## Computed mean nearest-neighbour distance and basal-plane thermal expansion coefficient at 300 K of crystals that contain palladium

Using UPET 0.3.1 with PET-OMAD-S, I obtained mean nearest-neighbour distance and basal-plane thermal expansion coefficient at 300 K for 15 crystals that contain palladium. These are listed in the table.

| crystal | structure | mean nearest-neighbour distance (Å) | basal-plane thermal expansion coefficient at 300 K (×10⁻⁶/K) |
|---|---|---|---|
| Cs2PdC2 | P-3m1 | 2.21 | 41 |
| K2PdBr4 | P4/mmm | 2.70 | 41 |
| K2PdC2 | P-3m1 | 2.10 | 37 |
| Rb2PdC2 | P-3m1 | 2.15 | 36 |
| InAuPd2 | P-3m1 | 2.74 | 26 |
| Hg2Pd | P4/mmm | 2.77 | 20 |
| CuPdSb2 | P-3m1 | 2.67 | 18 |
| In3Pd2 | P-3m1 | 2.73 | 17 |
| LiPd | WC type | 2.61 | 16 |
| PdS | P4_2/mmc | 2.31 | 15 |
| PdTe | NiAs type | 2.79 | 13 |
| PdSb | NiAs type | 2.74 | 8 |
| CoPdO2 | R-3m | 1.91 | 7 |
| PdO | P4_2/mmc | 2.02 | 5 |
| BaPdAs | P-6m2 | 2.81 | 5 |

I see no clear relation between the basal-plane thermal expansion coefficient at 300 K and the mean nearest-neighbour distance in this table. The series K2PdC2 37 ×10⁻⁶/K, Rb2PdC2 36 ×10⁻⁶/K, Cs2PdC2 41 ×10⁻⁶/K shows no steady trend of the basal-plane thermal expansion coefficient at 300 K down the group.